Calculated net spin moment per atom and work function (method LDA, code VASP) are tabulated for 8 single layers that contain sulfur. Before these calculations, all structures were relaxed with PBE.

| crystal | net moment per atom (μB) | work function (eV) |
|---|---|---|
| VPtSe2S2 | 0.17 | 5.671 |
| FeNiS2 | 0.29 | 4.929 |
| NbFeS4 | 0.00 | 5.798 |
| FeNi3S4 | 0.11 | 5.118 |
| NbCrS4 | 0.00 | 5.900 |
| HfVSe2S2 | 0.18 | 5.778 |
| VSnSe2S2 | 0.09 | 5.852 |
| ZrVSe2S2 | 0.16 | 5.772 |

Across the table, the net spin moment per atom largely falls as the work function rises. The trend does not hold for HfVSe2S2 compared with FeNi3S4. With a work function of 5.778 eV against 5.118 eV, HfVSe2S2 still has the larger net spin moment per atom, 0.18 μB against 0.11 μB. For NbFeS4 and ZrVSe2S2 the work function nearly matches (5.798 eV, 5.772 eV), while the net spin moment per atom clearly does not (0.00 μB, 0.16 μB).